For 13 crystals that contain cobalt, the net spin moment per atom and volume per atom were calculated with PBEsol using VASP and are given below.

| crystal | net moment per atom (μB) | volume per atom (Å³) |
|---|---|---|
| MnFe3Co4 (Cm) | 2.11 | 10.936 |
| LaCoNi4 (Cmmm) | 0.42 | 13.716 |
| CoRu7 (Im-3m) | 0.40 | 13.410 |
| CoRu2 (Fmmm) | 0.84 | 12.882 |
| CoCuPtMo9 (P4mm) | 0.04 | 14.490 |
| Fe6CoNiB8 (Pm) | 0.35 | 7.698 |
| Y2MnCoPb2 (P-4m2) | 0.71 | 22.167 |
| MnCo2NiPd12 (I4/mmm) | 0.74 | 13.829 |
| Ba2CoHgO4 (P4/mmm) | 0.23 | 17.468 |
| TiTaNb2Co8 (P3m1) | 0.25 | 12.077 |
| Co3Ge2 (P-6m2) | 0.38 | 12.453 |
| Co2Cu3 (R-3m) | 0.62 | 10.946 |
| Co9Pd5 (P3m1) | 1.22 | 12.093 |

The net spin moment per atom does not follow the volume per atom in any clear way here. Among these crystals, the volume per atom is largest for Y2MnCoPb2, at 22.167 Å³, and smallest for Fe6CoNiB8, at 7.698 Å³.